### Table: band gaps of crystals of three elements

For 10 crystals of three elements, we calculated the band gaps with PBE+D3(BJ), using GPAW. The results are collected in the following table. The crystal structures had been relaxed with PBEsol before these calculations. Unlike the other columns, the mean atomic mass is simply worked out from the formula.

| crystal | band gap (eV) | mean atomic mass (u) |
|---|---|---|
| Si3SnO8 (Fmm2) | 3.50 | 27.58 |
| LiGaS2 (R3m) | 0.82 | 35.20 |
| Sr3AlN3 (P6_3/m) | 0.56 | 47.41 |
| GaInO3 (I4/mcm) | 0.52 | 46.51 |
| Mg2TeSe (R-3m) | 0.50 | 63.80 |
| NaAg4Bi2 (R-3m) | 0.00 | 124.63 |
| Ga2AuBi3 (P6/mmm) | 0.00 | 160.56 |
| Hg2Sb2Te5 (P3m1) | 0.00 | 142.52 |
| Ga4Sb3P (Amm2) | 0.00 | 84.39 |
| BeGeSb2 (P3m1) | 0.00 | 81.29 |

Crystals with a larger band gap mostly have a lower mean atomic mass. This does not hold for Sr3AlN3 and GaInO3. The band gap of Sr3AlN3 is larger (0.56 eV against 0.52 eV), but its mean atomic mass of 47.41 u is higher than the 46.51 u of GaInO3.